# Computed elastic constant C13, c-axis Drude plasma energy and elastic constant C12 of crystals that contain zirconium

The table below lists the elastic constant C13, c-axis Drude plasma energy and elastic constant C12 of 8 crystals that contain zirconium, calculated with PBEsol in Quantum ESPRESSO 7.5.

| crystal | structure | C13 (GPa) | c-axis Drude plasma energy (eV) | C12 (GPa) |
|---|---|---|---|---|
| ZrNbSi | P3m1 | 103.3 | 3.5 | 89.2 |
| ZrAg | P4/nmm | 100.8 | 4.4 | 101.9 |
| ZrFe2Si2 | I4/mmm | 155.5 | 4.9 | 132.5 |
| Zr2CN | P4/mmm | 108.9 | 6.4 | 161.4 |
| ZrTaC2 | R-3m | 172.8 | 6.4 | 142.8 |
| Zr2CN | R-3m | 144.1 | 6.5 | 126.4 |
| ZrTiN2 | P4/mmm | 111.0 | 7.9 | 213.5 |
| Zr2HfN3 | P-3m1 | 188.6 | 8.0 | 150.7 |

As a rule, where the c-axis Drude plasma energy was higher, the elastic constant C12 was higher too. The trend did not hold for Zr2CN (R-3m) compared with Zr2CN (P4/mmm). Although Zr2CN (R-3m) had the higher c-axis Drude plasma energy (6.5 eV versus 6.4 eV), its elastic constant C12 (126.4 GPa) was lower than that of Zr2CN (P4/mmm) (161.4 GPa). A mean c-axis Drude plasma energy of 7.2 eV was found for the 4 crystals that contain nitrogen, compared with 4.8 eV for the remainder.